# Calculated gap between filled and empty levels, defect formation energy, outward shift of the neighbours and maximum shift of a host atom of point defects in crystals that contain oxygen

This table brings together the gap between filled and empty levels, defect formation energy, outward shift of the neighbours and maximum shift of a host atom of 10 point defects in crystals that contain oxygen. The numbers come from calculations with PBE+D3(BJ) in the unnamed plane-wave code.

```
crystal    crystal structure                                             defect  gap between filled and empty levels (eV)  defect formation energy (eV)  mean outward shift of neighbours (Å)  max. shift of a host atom (Å)
NiO2                   P-3m1                        O vacancy, cell of 26 atoms                                     0.562                           0.6                                   0.0                           0.04
ZnSn3O4                  P-1  Zn-on-Sn antisite (site 2 of 3), cell of 32 atoms                                     0.992                           0.8                                   0.1                           0.12
WMoO4                  P-6m2                       Mo vacancy, cell of 23 atoms                                     0.000                           6.0                                   0.1                           0.14
Te6Br2O11               Cmcm          O vacancy (site 1 of 4), cell of 37 atoms                                     1.898                           2.6                                  -0.1                           0.15
NbI2O                     C2                        O vacancy, cell of 31 atoms                                     0.000                           5.2                                   0.2                           0.28
SnPbO3                  Cmcm          O vacancy (site 2 of 2), cell of 29 atoms                                     1.316                           3.7                                   0.0                           0.29
MgSn5O6                   Cm         Sn vacancy (site 5 of 5), cell of 35 atoms                                     0.000                           2.6                                   0.2                           0.31
LiHO                  P4/nmm                       Li vacancy, cell of 47 atoms                                     0.000                           5.1                                   0.2                           0.33
Bi2SeO5                 Aem2          O vacancy (site 4 of 6), cell of 31 atoms                                     1.558                           2.6                                  -0.2                           0.46
MgSnO2                    Pm         Mg vacancy (site 1 of 3), cell of 23 atoms                                     0.949                           4.7                                   0.3                           1.03
```

Sorting the table by gap between filled and empty levels shows that the outward shift of the neighbours mostly goes the other way, so a larger gap between filled and empty levels tends to go with a smaller outward shift of the neighbours. An exception to this trend shows up with the Mg vacancy in MgSnO2 and the Mo vacancy in WMoO4. Although the Mg vacancy in MgSnO2 has the larger gap between filled and empty levels of the two (0.949 eV against 0.000 eV), its outward shift of the neighbours is larger, at 0.3 Å against 0.1 Å.

The defects are neutral, and their energies refer to atoms exchanged with the pure elements.